Worked example: lattice parameter a, minimum direct gap and effective hole mass of crystals of space group C2/m

In this exercise we work with 6 crystals of space group C2/m, whose lattice parameter a, minimum direct gap and effective hole mass were computed at the MS2 level in VASP.

\begin{tabular}{lrrr}
\hline
crystal & a (Å) & minimum direct gap (eV) & hole mass (mₑ) \\
\hline
Sr2ZrHfO6 & 10.01 & 4.16 & 2.091 \\
Zr2HfSiO8 & 9.24 & 2.79 & 2.395 \\
SiGe2SnO8 & 8.80 & 2.19 & 1.397 \\
YScAlN3 & 13.77 & 0.77 & 0.384 \\
YAlInN3 & 14.05 & 1.97 & 0.631 \\
ZrSi2GeO8 & 8.80 & 3.42 & 1.510 \\
\hline
\end{tabular}

At the top of the range stands Zr2HfSiO8, with an effective hole mass of 2.395 mₑ. At the bottom stands YScAlN3, with 0.384 mₑ. Next, set minimum direct gap against effective hole mass. On the whole, the crystals with a larger minimum direct gap are those with a larger effective hole mass. Compare Sr2ZrHfO6 with Zr2HfSiO8. With 4.16 eV against 2.79 eV, Sr2ZrHfO6 has the larger minimum direct gap, and still its effective hole mass is smaller: 2.091 mₑ against 2.395 mₑ. The 3 crystals that contain zirconium have a mean effective hole mass of 1.999 mₑ. The others average 0.804 mₑ.